## Survey of distance to the site's neighbours and change in volume per atom across point defects in crystals that contain cobalt

This section reports calculated distance to the site's neighbours and change in volume per atom for 16 point defects in crystals that contain cobalt. All values come from PBEsol calculations carried out in VASP.

```
crystal	crystal structure	defect	mean distance to neighbours (Å)	change in volume (%)
Y2CoAgSb2	R3m	14.3% Pt	2.82	-0.2
Ti2CoAuGe2	Pmn2_1	Ag-doped, cell of 24 atoms	2.77	-0.1
CoCu2Pt3	P3m1	8.33% Ir	2.68	-0.4
InFeCo2	Heusler	Pt-doped, cell of 32 atoms	2.64	1.8
InCo3PbS2	R-3m	Ga-doped, cell of 28 atoms	2.60	-1.2
Co2Pt	CdI2 type	25% Cu	2.60	-3.0
Co3Cu3Pt2	P-4m2	25% Ag	2.58	0.5
Co3NiSi4	R3	25% Al	2.55	2.2
Co4Si3Ge	R3	12.5% Ni	2.54	0.5
Co2NiIr	P3m1	25% Fe	2.52	0.2
FeCoNi	P3m1	11.1% Zn	2.51	1.0
CoNi2	I4/mmm	Cu-doped, cell of 27 atoms	2.46	0.3
CoNi2Si6	P-3m1	Pt-doped, cell of 36 atoms	2.45	2.1
TaNbCo4	F-43m	Fe-doped, cell of 24 atoms	2.34	0.2
Co3S4	Fd-3m	8.33% Ni	2.13	0.3
CoPdO2	R-3m	14.3% Cu	1.92	-0.6
```

- The change in volume per atom ranges from -3.0 % for Co2Pt with 25% Cu up to 2.2 % for Co3NiSi4 with 25% Al.
- In this table the distance to the site's neighbours and the change in volume per atom vary without any obvious connection to one another.
- Averaged over the 3 crystals that contain silicon, the change in volume per atom is 1.6 %. For the remaining crystals the average is -0.1 %.
- Although the distance to the site's neighbours of Co2Pt with 25% Cu (2.60 Å) is close to that of Co3Cu3Pt2 with 25% Ag (2.58 Å), their changes in volume per atom differ markedly: -3.0 % against 0.5 %.